Films with (001) faces that contain oxygen and their calculated surface energy and mean nearest-neighbour distance

UPET calculations at the PET-OMAD-S level were carried out for 11 films with (001) faces that contain oxygen, and the resulting surface energy and mean nearest-neighbour distance are tabulated below.

```
crystal,crystal structure,film,surface energy (J/m²),mean nearest-neighbour distance (Å)
TiO2(001),rutile,4.5 Å,2.06,1.863
SiO2(001),P4_32_12,7.0 Å,2.01,1.585
NbO2(001),C2/m,6.3 Å,1.01,1.942
SnO2(001),rutile,6.5 Å,1.83,1.988
Ba2RuO4(001),I4/mmm,6.7 Å,0.44,2.222
LiAlO2(001),P4_12_12,9.4 Å,1.69,1.767
Bi2O3(001),P-42_1c,11.1 Å,0.58,2.124
SiGeN2O(001),P2_1,14.4 Å,1.56,1.701
Li2O(001),Pnma,8.7 Å,0.64,1.884
MgO(001),rock salt,8.5 Å,0.98,2.101
SbO2(001),C2/c,11.7 Å,1.26,1.982
```

The mean nearest-neighbour distance ranges from 1.585 Å for SiO2(001) to 2.222 Å for Ba2RuO4(001). Where the surface energy is higher, the mean nearest-neighbour distance is, as a rule, smaller. An exception is formed by SnO2(001) and Li2O(001): the surface energy of SnO2(001) (1.83 J/m²) is higher than that of Li2O(001) (0.64 J/m²), yet its mean nearest-neighbour distance (1.988 Å) is larger than that of Li2O(001) (1.884 Å). A further exception is given by TiO2(001) and SiGeN2O(001). The surface energy of TiO2(001) (2.06 J/m²) is higher than that of SiGeN2O(001) (1.56 J/m²), yet the mean nearest-neighbour distance of TiO2(001) (1.863 Å) is larger than that of SiGeN2O(001) (1.701 Å).